**Computed maximum atomic spin moment and mean nearest-neighbour distance for films that contain platinum**

Calculated values of maximum atomic spin moment and mean nearest-neighbour distance for 10 films that contain platinum are collected in the table. All calculations used PBEsol and were run in the unnamed plane-wave code.

| crystal | crystal structure | film | max. spin moment of an atom (μB) | mean nearest-neighbour distance (Å) |
|---|---|---|---|---|
| NiCu2Pt(010) | Cm | 6.6 Å | 0.6 | 2.4630 |
| Ni6PdPt(110) | – | 8 Å, Pt at the surface | 0.8 | 2.4547 |
| Ti2Co3Pt3(111) | – | 8 Å, Pt at the surface | 1.1 | 2.4634 |
| Fe6AuPt(111) | – | 8 Å, Au at the surface | 2.7 | 2.5479 |
| Fe3Co5Pt2(110) | – | 10 Å, Pt at the surface | 2.7 | 2.3869 |
| Fe3Pt(111) | Cu3Au type | 6.4 Å | 2.8 | 2.5773 |
| FeCo2Ni2Pt(001) | – | 10 Å, Fe at the surface | 3.0 | 2.4770 |
| NbMnPt6(111) | – | 9 Å, Nb at the surface | 3.8 | 2.6792 |
| MnPt6Mo(111) | – | 9 Å, Mo at the surface | 3.8 | 2.6585 |
| GdPt3(111) | Cu3Au type | 7.1 Å | 6.9 | 2.8405 |

At the top of the maximum atomic spin moment scale stands GdPt3(111) with 6.9 μB, at the bottom NiCu2Pt(010) with 0.6 μB. Ordered by maximum atomic spin moment, the crystals fall roughly into the same order of mean nearest-neighbour distance. Compared with NiCu2Pt(010), Fe3Co5Pt2(110) has a larger maximum atomic spin moment (2.7 μB against 0.6 μB) but a smaller mean nearest-neighbour distance (2.3869 Å against 2.4630 Å), contrary to the trend. The 3 crystals that contain nickel have a mean maximum atomic spin moment of 1.5 μB, the others one of 3.4 μB.